**Table of band gaps for crystals of three elements**

Below are the band gaps of 8 crystals of three elements. The calculations used HSE06@PBE as implemented in GPAW. All structures had been relaxed beforehand with r2SCAN. The column for mean atomic mass comes from the formula, not from the calculations.

```
crystal,band gap (eV),mean atomic mass (u)
SrBrCl (Cmmm),6.037,68
Li12Bi3Sb (Pm-3m),0.829,52
KBiF4 (R-3m),6.152,54
Zn2HgS3 (P3m1),1.309,71
WBi2O6 (Cmce),1.986,78
ZnAu2O4 (I4_1/a),2.568,75
LuNbO4 (P2/c),5.468,55
KAgF2 (P-3m1),3.690,46
```

In this table the mean atomic mass and the band gap show no clear relation. The band gap is largest for KBiF4, at 6.152 eV, and smallest for Li12Bi3Sb, at 0.829 eV.